## Formation energy and volume per atom: values for crystals of four elements

Calculations with SevenNet-l3i5 in SevenNet supplied the formation energy and volume per atom shown below for 9 crystals of four elements. The mean atomic mass is not a calculated result but follows directly from the formula. Whether every one of these crystals can actually be made is not shown by such calculations. Some are known only on paper.

```
crystal      structure  formation energy (eV/atom)  volume per atom (Å³)  mean atomic mass (u)
TaPb2BiS6         C2/m                      −0.560                25.593                  99.7
Mg2Bi3SbO12       Cmm2                      −1.366                12.963                  55.0
ScAlCO            R-3m                      −1.734                11.799                  25.0
Zn3AlInO6          R3m                      −1.822                11.949                  39.4
LiNbSO2             Cc                      −1.863                13.882                  32.8
Zn2Si2GeO8        C2/m                      −1.980                11.462                  29.8
SrHfTi2O6          R32                      −2.937                11.810                  45.8
ZrHf2NbO8         C222                      −3.178                14.252                  55.8
LuY2ScO6          P3m1                      −3.480                12.963                  49.4
```

Sorting the crystals by formation energy leaves the volume per atom without any clear pattern. At one end of the range stands TaPb2BiS6, with a formation energy of −0.560 eV/atom. At the other stands LuY2ScO6, with −3.480 eV/atom.